## Sheets that contain tellurium: electron affinity, ionisation energy and minimum direct gap

In this example, 11 sheets that contain tellurium are compared. Their electron affinity, ionisation energy and minimum direct gap were calculated with LDA, using GPAW 26.7.0 with local orbitals. For the relaxation of the crystal structures, which was done before these calculations, rev-vdW-DF2 had been used.

| crystal | form | electron affinity (eV) | ionisation energy (eV) | minimum direct gap (eV) |
|---|---|---|---|---|
| WTeSe | 2 layers | 3.4 | 4.259 | 1.4 |
| GeSnTeSe | 4 layers | 4.3 | 4.832 | 0.6 |
| Ge4TeSeS2 | single layer | 3.7 | 4.783 | 1.1 |
| Sb2Te2Se | single layer | 4.6 | 5.211 | 0.9 |
| GaTe | 2 layers | 4.1 | 4.864 | 1.1 |
| Sn2TeSe | 2 layers | 3.8 | 4.444 | 0.6 |
| Pb2TeSe | single layer | 3.7 | 4.550 | 0.9 |
| Ge2TeSe | single layer | 3.9 | 4.503 | 0.7 |
| WMoTe2Se2 | 2 layers | 4.1 | 5.090 | 1.0 |
| Ge4TeSe3 | 2 layers | 3.8 | 4.537 | 0.7 |
| MoTe2 | turned 180°, Te over a hollow | 4.1 | 5.110 | 1.0 |

A higher ionisation energy mostly goes with a larger electron affinity in this table, but not in every case. An exception to this tendency is formed by Ge4TeSeS2 and Ge2TeSe. The ionisation energy of Ge4TeSeS2 is higher (4.783 eV against 4.503 eV), yet its electron affinity (3.7 eV) is smaller than that of Ge2TeSe (3.9 eV). For Sb2Te2Se, the ionisation energy is highest in the table, at 5.211 eV. For WTeSe, it is lowest, at 4.259 eV.